# Surface energy and mean nearest-neighbour distance computed for a set of films with (110) faces

We calculated the surface energy and mean nearest-neighbour distance of 9 films with (110) faces with MACE-MPA-0. The runs were done in MACE. The table below collects the results.

```
crystal        crystal structure    film  surface energy (J/m²)  mean nearest-neighbour distance (Å)
CuInS2(110)                I-42d   5.9 Å                  0.413                                 2.31
InAs(110)            zinc blende  15.3 Å                  0.476                                 2.66
Al2NiCu(110)              P4/mmm  10.2 Å                  1.228                                 2.48
Ti2Al3Co(110)               P4mm   4.1 Å                  1.566                                 2.55
Al4Ni5Cu(110)             P4/mmm   6.1 Å                  1.577                                 2.43
TiNb(110)               I4_1/amd   6.8 Å                  1.756                                 2.73
Ti(110)                      fcc   8.6 Å                  1.879                                 2.78
Al5CoNi4(110)               P4/m   4.6 Å                  2.221                                 2.42
FeNi(110)                 P4/mmm   5.3 Å                  2.386                                 2.48
```

Ti(110) has the largest mean nearest-neighbour distance in the table, at 2.78 Å. CuInS2(110) has the smallest, at 2.31 Å. The surface energy and the mean nearest-neighbour distance show no clear relation in this table.